### Table of net spin moments per atom for crystals of space group P4mm

Using GPAW and PBEsol, we calculated the net spin moments per atom for 16 crystals of space group P4mm, and the table shows the results. The average atomic mass comes from the chemical formula rather than from the calculations.

| crystal | mean atomic mass (u) | net moment per atom (μB) |
|---|---|---|
| Y2CoNiO6 | 39.1 | 0.035 |
| Al3CoPtRu | 72.7 | 0.043 |
| Al5Co2NiCu2 | 43.9 | 0.067 |
| CoNiSb2O6 | 45.7 | 0.105 |
| ZrTiCu2 | 66.5 | 0.236 |
| CrIrBi2O6 | 75.8 | 0.288 |
| Mn3ZnAl5Cu3 | 46.3 | 0.527 |
| Co3Ni3Ru2 | 69.4 | 0.645 |
| Mn2AlInCd2Cu2 | 75.4 | 0.724 |
| Mn3Cu3Sn2 | 74.1 | 0.950 |
| Co3Ni3Pt2 | 92.9 | 1.008 |
| Mn3Ir3Sn2 | 122.4 | 1.024 |
| FeCo2Ni2Pt3 | 109.5 | 1.058 |
| MnFe2Ni5Pt4 | 103.4 | 1.167 |
| Fe4PbAs | 84.3 | 1.528 |
| Fe2CoPd | 69.3 | 1.884 |

Look down the table and a trend appears: crystals whose net spin moment per atom is larger usually have a mean atomic mass that is higher. Compare Fe2CoPd with CrIrBi2O6. Fe2CoPd has a larger net spin moment per atom, 1.884 μB against 0.288 μB, and still its mean atomic mass, at 69.3 u, is lower than that of CrIrBi2O6, at 75.8 u. The 4 crystals that contain iron have a mean net spin moment per atom of 1.409 μB, compared with 0.471 μB for the rest.